**Elastic constant C12, maximum zone-centre phonon frequency without LO shift and birefringence of crystals of three elements**

The table below lists the elastic constant C12, maximum zone-centre phonon frequency without LO shift and birefringence of 13 crystals of three elements, all calculated with PBEsol in Quantum ESPRESSO.

| crystal | C12 (GPa) | max. phonon at Γ, no LO shift (cm⁻¹) | birefringence, extraordinary less ordinary index |
|---|---|---|---|
| Cs2IBr (Heusler) | 7.45 | 70.4 | 0.0000 |
| ZnCd3Te4 (P-43m) | 37.65 | 168.4 | 0.0000 |
| NbRhPb (half-Heusler) | 122.33 | 208.7 | 0.0000 |
| TiGaAu (half-Heusler) | 113.75 | 229.7 | 0.0000 |
| RbZnF3 (cubic perovskite) | 54.69 | 375.1 | 0.0000 |
| HfTiS4 (I-4) | 0.90 | 412.1 | 0.1347 |
| MgBeSe2 (P3m1) | 39.37 | 508.6 | 0.0218 |
| BaTiO3 (R3m) | 78.00 | 519.3 | -0.0969 |
| SiSn3C4 (P-43m) | 110.04 | 694.2 | 0.0000 |
| CsRbH2 (P4/mmm) | -2.02 | 716.6 | -0.0104 |
| MgSiN2 (I-42d) | 95.82 | 868.0 | 0.0726 |
| K2MgH4 (I4/mmm) | 13.63 | 1206.6 | -0.0309 |
| CsHF2 (I4/mcm) | 19.25 | 1759.7 | 0.0014 |

No crystal here goes above the birefringence of HfTiS4, which is 0.1347, or below that of BaTiO3, which is -0.0969. Knowing the maximum zone-centre phonon frequency without LO shift of a crystal here tells you little about its birefringence.